Here we gather the calculated mean nearest-neighbour distance, effective hole mass and minimum direct gap of 13 crystals of two elements. Every value was obtained with r2SCAN+D3(BJ) using VASP.

| crystal | structure | mean nearest-neighbour distance (Å) | hole mass (mₑ) | minimum direct gap (eV) |
|---|---|---|---|---|
| PbI2 | CdI2 type | 3.24 | 1.006 | 2.65 |
| PbI2 | P6_3mc | 3.24 | 1.042 | 2.66 |
| TeI2 | rutile | 2.99 | 0.851 | 1.03 |
| SeI2 | rutile | 2.80 | 1.326 | 1.16 |
| SbI3 | P6_3 | 2.80 | 4.309 | 2.14 |
| SnSe2 | P6_3mc | 2.71 | 1.179 | 1.03 |
| SnS2 | P6_3mc | 2.57 | 1.392 | 1.88 |
| ZrS2 | P6_3mc | 2.56 | 0.881 | 1.83 |
| Ga2Se5 | C2/m | 2.42 | 0.730 | 1.77 |
| GeBr4 | P-43m | 2.28 | 2.500 | 2.78 |
| SI | Aea2 | 2.22 | 0.651 | 1.84 |
| SnO | Pmn2_1 | 2.12 | 0.722 | 2.36 |
| HgO | P3_221 | 2.06 | 1.569 | 1.55 |

For this set of crystals, the effective hole mass and the mean nearest-neighbour distance vary largely independently of one another.